## Crystals of two elements compared by volume per atom, elastic constant C13 and band gap

This entry covers 12 crystals of two elements. Their volume per atom, elastic constant C13 and band gap were calculated with PBEsol+D3(BJ), using SIESTA.

| crystal | structure | volume per atom (Å³) | C13 (GPa) | band gap (eV) |
|---|---|---|---|---|
| HgTe | wurtzite | 33.78 | 38 | 0.00 |
| InAs | wurtzite | 27.93 | 35 | 0.00 |
| InSe | R3m | 28.24 | 20 | 0.30 |
| CdTe | wurtzite | 33.23 | 34 | 0.91 |
| In2O3 | R-3c | 12.82 | 108 | 0.96 |
| GeO2 | rutile | 9.56 | 157 | 1.08 |
| GaP | wurtzite | 19.97 | 38 | 1.37 |
| ZnTe | wurtzite | 27.84 | 34 | 1.48 |
| GaN | wurtzite | 11.32 | 93 | 1.99 |
| SiC | wurtzite | 10.32 | 56 | 2.10 |
| GeC | wurtzite | 11.89 | 36 | 2.33 |
| Al2O3 | R-3c | 8.50 | 122 | 6.09 |

The elastic constant C13 is highest for GeO2, with 157 GPa. It is lowest for InSe, with 20 GPa. In this table, the elastic constant C13 tends to be lower where the volume per atom is larger. HgTe has a larger volume per atom than ZnTe, at 33.78 Å³ against 27.84 Å³. Yet its elastic constant C13 is higher, at 38 GPa against 34 GPa.